**Computed degree of spin polarisation near the Fermi level, density of states near the Fermi level, mean nearest-neighbour distance and net spin moment per atom, crystals of space group R-3**

For 13 crystals of space group R-3 I calculated the degree of spin polarisation near the Fermi level, density of states near the Fermi level, mean nearest-neighbour distance and net spin moment per atom with PBEsol, using VASP 6.6.1. The results are in the table.

```
crystal    degree of spin polarisation (%)  DOS within 0.2 eV of the Fermi level (states/eV per atom)  mean nearest-neighbour distance (Å)  net moment per atom (μB)
TiFeBi2O6                              100                                                      0.382                                 2.06                      0.40
La2TiFeO6                              100                                                      0.339                                 2.05                      0.40
CaLa2CrO6                              100                                                      0.570                                 2.04                      0.20
La2MnFeO6                              100                                                      0.314                                 2.03                      0.10
LaMnO3                                  82                                                      0.403                                 2.02                      0.20
La2MnCoO6                               80                                                      0.548                                 2.02                      0.60
CuSnF6                                 100                                                      0.509                                 1.99                      0.12
TiCrO3                                   2                                                      0.358                                 1.97                      0.44
Y2AlNiO6                               100                                                      0.339                                 1.96                      0.10
Sc2AlRuO6                               94                                                      0.573                                 1.94                      0.10
TiFeO3                                 100                                                      0.401                                 1.92                      0.80
MnMoB2O6                               100                                                      0.443                                 1.52                      0.70
VMnB2O6                                100                                                      0.436                                 1.51                      0.60
```

There is no clear tendency linking mean nearest-neighbour distance and density of states near the Fermi level among these entries. The density of states near the Fermi level ranges from 0.314 states/eV per atom for La2MnFeO6 to 0.573 states/eV per atom for Sc2AlRuO6.

These calculations do not tell me whether all of these crystals can be made. Some of them exist only on paper.